### Results for crystals that contain vanadium: degree of spin polarisation near the Fermi level and net spin moment per atom

The table lists the degree of spin polarisation near the Fermi level and net spin moment per atom of 7 crystals that contain vanadium, calculated with revPBE in SIESTA. All structures had been relaxed with PBEsol before these calculations.

```
crystal   structure  degree of spin polarisation (%)  net moment per atom (μB)
Hf2VMn4W       R-3m                               35                     0.067
VCo4Ru5      P4/mmm                               30                     0.726
VAlO3           R32                              100                     0.400
VO2        P4_2/mnm                               99                     0.333
Ti2VMn4W       R-3m                               30                     0.066
SrCaVO4        I4mm                               84                     0.121
VFeRu2      Heusler                                6                     1.051
```

The net spin moment per atom ranges from 0.066 μB for Ti2VMn4W to 1.051 μB for VFeRu2. Within this set, the degree of spin polarisation near the Fermi level does not follow the net spin moment per atom in any recognizable way.